The table below collects the transverse speed of sound, bulk modulus and shear modulus of 11 crystals that contain cadmium, all of which were calculated with PET-OMat-S in UPET 0.3.1.

```json
[
  {"crystal": "CdCuO2", "structure": "P4/mmm", "transverse speed of sound (km/s)": 2.07, "bulk modulus (GPa)": 139.8, "shear modulus (GPa)": 31},
  {"crystal": "MgZn2CdS4", "structure": "Amm2", "transverse speed of sound (km/s)": 2.60, "bulk modulus (GPa)": 60.7, "shear modulus (GPa)": 25},
  {"crystal": "ZnCdHgS3", "structure": "P3m1", "transverse speed of sound (km/s)": 1.94, "bulk modulus (GPa)": 55.1, "shear modulus (GPa)": 20},
  {"crystal": "ZnCdHgSe3", "structure": "C222", "transverse speed of sound (km/s)": 1.73, "bulk modulus (GPa)": 46.8, "shear modulus (GPa)": 18},
  {"crystal": "MgCdSeS", "structure": "P3m1", "transverse speed of sound (km/s)": 2.07, "bulk modulus (GPa)": 47.8, "shear modulus (GPa)": 17},
  {"crystal": "BeCd2Te3", "structure": "P3m1", "transverse speed of sound (km/s)": 1.72, "bulk modulus (GPa)": 38.9, "shear modulus (GPa)": 16},
  {"crystal": "ZnCdHg3Te4Se", "structure": "Cm", "transverse speed of sound (km/s)": 1.50, "bulk modulus (GPa)": 36.2, "shear modulus (GPa)": 15},
  {"crystal": "Cd2HgTeSeS", "structure": "C2", "transverse speed of sound (km/s)": 1.56, "bulk modulus (GPa)": 41.7, "shear modulus (GPa)": 15},
  {"crystal": "SrCdPCl", "structure": "Pmm2", "transverse speed of sound (km/s)": 1.87, "bulk modulus (GPa)": 32.9, "shear modulus (GPa)": 14},
  {"crystal": "MgCdTeSe", "structure": "I2_12_12_1", "transverse speed of sound (km/s)": 1.78, "bulk modulus (GPa)": 38.8, "shear modulus (GPa)": 14},
  {"crystal": "Mg2Cd2Te3Se", "structure": "Pmm2", "transverse speed of sound (km/s)": 1.72, "bulk modulus (GPa)": 36.9, "shear modulus (GPa)": 13}
]
```

- Of all the crystals listed, MgZn2CdS4 shows the highest transverse speed of sound (2.60 km/s), while the lowest transverse speed of sound belongs to ZnCdHg3Te4Se (1.50 km/s).
- In most cases, a crystal whose transverse speed of sound is higher than that of another also has the higher bulk modulus of the two, though some pairs depart from this pattern.
- The comparison between SrCdPCl and Cd2HgTeSeS does not fit this picture. The transverse speed of sound of SrCdPCl is 1.87 km/s, higher than the 1.56 km/s of Cd2HgTeSeS, but the bulk modulus of SrCdPCl is lower, at 32.9 GPa compared with 41.7 GPa.
- Taken as a group, the 5 crystals that contain tellurium show a mean transverse speed of sound of 1.66 km/s, compared with 2.05 km/s for the others.